We calculate the work function and density of states near the Fermi level of 11 films with (001) faces with r2SCAN, running VASP 6.6.1, and collect the results in this table. A prior relaxation with PBEsol provides the crystal structures for these calculations.

| crystal | crystal structure | film | work function (eV) | DOS within 0.2 eV of the Fermi level (states/eV per atom) |
|---|---|---|---|---|
| ZrTi4N5(001) | I4/m | 8.6 Å | 2.47 | 0.5 |
| TiN(001) | rock salt | 12.6 Å | 2.75 | 0.3 |
| TiTa2N3(001) | I4/mmm | 19.5 Å | 2.79 | 0.4 |
| TiPt(001) | Pmma | 9.6 Å | 3.93 | 1.0 |
| W2Mo(001) | I4/mmm | 14.2 Å | 4.06 | 0.8 |
| MoB(001) | Cmcm | 6.1 Å | 4.22 | 0.6 |
| NiSi(001) | Pnma | 5.5 Å | 4.31 | 0.6 |
| CoSb2(001) | P2_1/c | 8.6 Å | 4.57 | 0.5 |
| NiS2(001) | Pa-3 | 8.3 Å | 4.90 | 0.6 |
| YB12(001) | Fm-3m | 11.2 Å | 5.39 | 0.2 |
| IrWO4(001) | P2_1/c | 5.2 Å | 6.11 | 0.6 |

We see no clear link between the work function and the density of states near the Fermi level across this table. The density of states near the Fermi level ranges from 0.2 states/eV per atom for YB12(001) to 1.0 states/eV per atom for TiPt(001). For the 3 crystals that contain nitrogen, the density of states near the Fermi level averages 0.4 states/eV per atom, compared with 0.6 states/eV per atom for the rest.